The table summarizes the Debye temperature, shear modulus and lattice parameter a computed for 8 crystals of space group Pmn2_1 that contain carbon, using the PET-OMAD-S method as implemented in UPET 0.3.1.

| crystal | elastic Debye temperature (K) | shear modulus (GPa) | a (Å) |
|---|---|---|---|
| WMoC | 463.11 | 135.7 | 2.99 |
| GeSn2C | 299.59 | 39.3 | 3.81 |
| Ge7C | 343.41 | 43.0 | 3.80 |
| GePb2C | 191.93 | 23.8 | 3.94 |
| Ta2Nb2TeC2S | 448.86 | 114.0 | 3.10 |
| Ge3C | 414.98 | 58.7 | 3.52 |
| VWC | 505.68 | 140.7 | 2.94 |
| NbWC | 456.06 | 128.4 | 3.03 |

The highest shear modulus is found for VWC (140.7 GPa), the lowest for GePb2C (23.8 GPa). The ranking by shear modulus is the exact inverse of the ranking by lattice parameter a, without exception. A mean shear modulus of 41.2 GPa is found for the 4 crystals that contain germanium, and of 129.7 GPa for the others.